**On the density and maximum zone-centre phonon frequency without LO shift of crystals that contain zirconium**

The table that follows gives calculated values of density and maximum zone-centre phonon frequency without LO shift for 12 crystals that contain zirconium. All calculations were run in VASP 6.6.1 with PBEsol.

| crystal | density (g/cm³) | max. phonon at Γ, no LO shift (cm⁻¹) |
|---|---|---|
| ZrIn (CsCl type) | 7.947 | 173.1 |
| ZrSeS (P2_13) | 5.208 | 284.6 |
| MgZrInRu (P4mm) | 7.337 | 298.5 |
| Zr3Al3Cu2Rh (P-62m) | 6.541 | 360.2 |
| ZrO (rock salt) | 7.604 | 399.9 |
| ZrN (zinc blende) | 5.845 | 496.4 |
| ZrHfN2 (R3m) | 8.434 | 539.2 |
| Sr2ZrO4 (I4/mmm) | 5.129 | 598.6 |
| Zr3GeO8 (P-43m) | 6.119 | 725.8 |
| ZrTiGe2O6 (I4mm) | 4.792 | 841.7 |
| ZrO2 (P3_121) | 2.714 | 921.6 |
| Zr3Si3N8 (P-6) | 4.122 | 951.5 |

A higher density generally goes along with a lower maximum zone-centre phonon frequency without LO shift in this table. A comparison of ZrHfN2 with ZrSeS runs the other way. With 8.434 g/cm³ against 5.208 g/cm³, the density of ZrHfN2 is higher, while its maximum zone-centre phonon frequency without LO shift, 539.2 cm⁻¹ against 284.6 cm⁻¹, is higher. Within this set, ZrHfN2 shows the highest density and ZrO2 the lowest. The crystals ZrSeS and Sr2ZrO4 have nearly the same density (5.208 g/cm³ and 5.129 g/cm³), yet they differ clearly in maximum zone-centre phonon frequency without LO shift, with 284.6 cm⁻¹ and 598.6 cm⁻¹.